**Calculated net spin moment per atom and band gap on the k-point mesh of crystals of space group P2_1/m**

Calculations with r2SCAN in VASP 6.6.1 provide the net spin moment per atom and band gap on the k-point mesh of the 8 crystals of space group P2_1/m shown in the table below. The geometries were not optimised in this step, having previously been relaxed with PBE+U. Zero stands for any gap under 0.1 eV. Unlike the other quantities, the mean atomic mass is not calculated but derived from the chemical formula.

```
crystal    net moment per atom (μB)  mean atomic mass (u)  gap on the k-point mesh (eV)
KNaMn2F6                       0.00                  28.6                          3.31
Ba2MnFeF8                      0.08                  44.8                          1.18
SrV3O8                         0.08                  30.7                          0.98
V2CrTlO8                       0.08                  40.5                          0.93
VCuP2O8                        0.00                  25.4                          0.82
Cr3PbO7                        0.55                  43.2                          0.00
TlNiO2F2                       0.17                  55.5                          0.00
Li2Cr3O7                       0.50                  23.5                          0.00
```

A larger band gap on the k-point mesh is, for the most part, accompanied by a smaller net spin moment per atom. One departure concerns Ba2MnFeF8 and VCuP2O8. With a band gap on the k-point mesh of 1.18 eV, Ba2MnFeF8 exceeds VCuP2O8 (0.82 eV), while its net spin moment per atom, at 0.08 μB, is larger than that of VCuP2O8, at 0.00 μB.

Whether all of these crystals can actually be made is not something calculations of this kind reveal, and several exist only on paper.